This section reports density of states near the Fermi level and Fermi velocity of 9 crystals of space group I4/mmm, computed with PBE in SIESTA. The calculations were performed on structures previously relaxed with PBEsol. Unlike the other columns, the mean atomic mass is obtained from the formula and not computed.

| crystal | DOS within 0.2 eV of the Fermi level (states/eV per atom) | mean atomic mass (u) | mean Fermi velocity (×10⁵ m/s) |
|---|---|---|---|
| TaGa2Ni | 1.15 | 95 | 2.2 |
| Cu3Ir | 0.78 | 96 | 2.4 |
| Zr2Ag | 0.65 | 97 | 4.1 |
| NiCu3 | 0.45 | 62 | 5.6 |
| TaW2 | 0.38 | 183 | 8.0 |
| ScAu2 | 0.35 | 146 | 5.8 |
| LaC2 | 0.33 | 54 | 7.6 |
| MnAu2 | 0.30 | 150 | 8.5 |
| MgAg3 | 0.28 | 87 | 13.4 |

There is a tendency for the Fermi velocity to be lower in crystals whose density of states near the Fermi level is higher, with some exceptions. A counterexample is TaW2 against ScAu2: its density of states near the Fermi level is higher (0.38 states/eV per atom against 0.35 states/eV per atom), but its Fermi velocity of 8.0 ×10⁵ m/s is higher than the 5.8 ×10⁵ m/s of ScAu2. At the upper end of the Fermi velocity range is MgAg3 with 13.4 ×10⁵ m/s. At the lower end is TaGa2Ni with 2.2 ×10⁵ m/s.